Arsenic-doped crystals: computed distance to the site's neighbours, substitution energy and change in volume per atom

The distance to the site's neighbours, substitution energy and change in volume per atom given below were computed for 11 arsenic-doped crystals at the SevenNet-0 level, with SevenNet used for all runs.

| crystal | crystal structure | defect | mean distance to neighbours (Å) | substitution energy (eV) | change in volume (%) |
|---|---|---|---|---|---|
| Ge2Sn3 | R-3m | As-doped, cell of 30 atoms | 2.683 | -0.010 | 0.6 |
| Ta2Si | I4/mcm | As-doped, cell of 24 atoms | 2.677 | 0.551 | 0.7 |
| PtGe2 | Pnnm | As-doped, cell of 24 atoms | 2.555 | -0.141 | 0.1 |
| Ta3NbO10 | Amm2 | As-doped, cell of 28 atoms | 2.548 | 5.038 | -0.4 |
| BaSi2 | Pnma | As-doped, cell of 24 atoms | 2.535 | -0.742 | 0.1 |
| LaCu2Si2 | I4/mmm | As-doped, cell of 25 atoms | 2.534 | -0.362 | 0.7 |
| SiGe5 | P3m1 | As-doped, cell of 36 atoms | 2.531 | 0.121 | 0.7 |
| ZnHgTeSe | Pmm2 | As-doped, cell of 32 atoms | 2.515 | 0.582 | -1.4 |
| Mg3Nb6O11 | P-3m1 | As-doped, cell of 40 atoms | 2.495 | 5.574 | 2.3 |
| ZrCuSi2 | P4/nmm | As-doped, cell of 32 atoms | 2.488 | -0.205 | 0.5 |
| BeCo | CsCl type | As-doped, cell of 32 atoms | 2.362 | -0.382 | 1.2 |

The values of substitution energy show no clear dependence on distance to the site's neighbours here. Of all entries, As-doped Mg3Nb6O11 has the highest substitution energy, at 5.574 eV, while As-doped BaSi2 has the lowest substitution energy, at -0.742 eV.

The energies given are for neutral defects, where atoms are exchanged with the pure elements.